Data for crystals of space group P3m1: calculated mean nearest-neighbour distance and maximum zone-centre phonon frequency without LO shift

We calculated the mean nearest-neighbour distance and maximum zone-centre phonon frequency without LO shift of 10 crystals of space group P3m1 with PET-MAD-S 1.6. The calculations were run in UPET, and the results are collected in the table below.

```
crystal      mean nearest-neighbour distance (Å)  max. phonon at Γ, no LO shift (cm⁻¹)
TaVC                                      2.0870                                656.81
WMoC                                      2.1111                                612.32
BaCd2TeC                                  2.6113                                429.91
Ga2SbP                                    2.4415                                341.90
Zn2Hg3PbS6                                2.4746                                322.11
Al2Ga5Ge                                  2.5489                                313.96
InAlSb2                                   2.7275                                310.07
Zn2Ga5Ge                                  2.5329                                249.05
Cu2AgSn                                   2.6537                                174.72
ZnHg2Pb3Te6                               2.8884                                155.36
```

Broadly, the mean nearest-neighbour distance moves against the maximum zone-centre phonon frequency without LO shift: a higher maximum zone-centre phonon frequency without LO shift mostly goes with a smaller mean nearest-neighbour distance. Compare BaCd2TeC with Zn2Hg3PbS6: the maximum zone-centre phonon frequency without LO shift of BaCd2TeC is higher (429.91 cm⁻¹ against 322.11 cm⁻¹), while its mean nearest-neighbour distance is larger (2.6113 Å against 2.4746 Å). This runs against the tendency. The largest mean nearest-neighbour distance in the table belongs to ZnHg2Pb3Te6 (2.8884 Å). The smallest mean nearest-neighbour distance belongs to TaVC (2.0870 Å).